## Calculated volume per atom, density and band gap for crystals that contain sulfur

We consider 10 crystals that contain sulfur. Their volume per atom, density and band gap were calculated with the unnamed plane-wave code at the PBEsol level and are listed below. The mean atomic mass is included for reference. It is derived from the formula, not from the calculations.

```
crystal	structure	mean atomic mass (u)	volume per atom (Å³)	density (g/cm³)	band gap (eV)
CaMg2S3	P-3m1	30.81	18.98	2.696	2.658
MgZnS2	P3m1	38.45	20.86	3.060	2.385
Mg2Zn3S5	R3m	40.51	20.49	3.282	2.285
Zn2SeS	I-42d	60.45	20.72	4.844	1.621
GaCdCuS3	Cc	56.98	20.23	4.677	0.322
LaS	NiAs type	85.48	25.11	5.652	0.000
Ge4Se3S	Pmmm	69.94	20.90	5.557	0.000
AgGePS	R3m	60.88	21.06	4.800	0.000
Hg3TeSeS	Imm2	140.07	29.42	7.906	0.000
Hg4SeS3	P3m1	122.19	26.20	7.744	0.000
```

The largest volume per atom is found for Hg3TeSeS and the smallest for CaMg2S3. On the whole, the crystals with the higher mean atomic mass are also those with the larger volume per atom. GaCdCuS3 and MgZnS2 form an exception: with mean atomic mass values of 56.98 u and 38.45 u, the volume per atom of GaCdCuS3 (20.23 Å³) is smaller than that of MgZnS2 (20.86 Å³). For the 3 crystals that contain magnesium, the volume per atom averages 20.11 Å³, against 23.38 Å³ for the other crystals.